Below, 9 crystals that contain selenium are listed together with their effective electron mass, band gap and effective hole mass, which were obtained from GLLB-SC calculations in GPAW. The crystal structures had been relaxed with r2SCAN before these calculations were made. The mean atomic mass is included for reference and follows from the formula rather than from the calculations.

```json
[
  {"crystal": "Cd4TeSe2S (Cm)", "electron mass (mₑ)": 0.105, "mean atomic mass (u)": 95.91, "band gap (eV)": 1.0, "hole mass (mₑ)": 0.274},
  {"crystal": "Mg3ZnCd4Te5Se3 (Pm)", "electron mass (mₑ)": 0.145, "mean atomic mass (u)": 91.43, "band gap (eV)": 1.9, "hole mass (mₑ)": 0.390},
  {"crystal": "ZrSnSe2S2 (P-4)", "electron mass (mₑ)": 0.639, "mean atomic mass (u)": 72.00, "band gap (eV)": 2.3, "hole mass (mₑ)": 1.580},
  {"crystal": "CdPbSe2 (P-4m2)", "electron mass (mₑ)": 0.331, "mean atomic mass (u)": 119.39, "band gap (eV)": 1.6, "hole mass (mₑ)": 0.733},
  {"crystal": "Mg2CdSe2S (Cmc2_1)", "electron mass (mₑ)": 0.247, "mean atomic mass (u)": 58.50, "band gap (eV)": 4.0, "hole mass (mₑ)": 0.650},
  {"crystal": "HgPbSe2 (P3m1)", "electron mass (mₑ)": 0.167, "mean atomic mass (u)": 141.43, "band gap (eV)": 1.0, "hole mass (mₑ)": 0.630},
  {"crystal": "Cd6Te4SeS (P3)", "electron mass (mₑ)": 0.097, "mean atomic mass (u)": 107.99, "band gap (eV)": 1.0, "hole mass (mₑ)": 0.243},
  {"crystal": "Ge2Sn6Te2Se5S (Pm)", "electron mass (mₑ)": 0.363, "mean atomic mass (u)": 96.23, "band gap (eV)": 1.3, "hole mass (mₑ)": 0.535},
  {"crystal": "BeCd2Se3 (P3m1)", "electron mass (mₑ)": 0.144, "mean atomic mass (u)": 78.46, "band gap (eV)": 1.9, "hole mass (mₑ)": 0.367}
]
```

The mean band gap is 1.3 eV for the 4 crystals that contain tellurium and 2.2 eV for all others. A tendency is seen for the mean atomic mass to fall as the band gap rises: a larger band gap mostly goes with a lower mean atomic mass. One exception is given by CdPbSe2, whose band gap (1.6 eV) is larger than that of Cd4TeSe2S (1.0 eV) while its mean atomic mass (119.39 u) is higher than that of Cd4TeSe2S (95.91 u).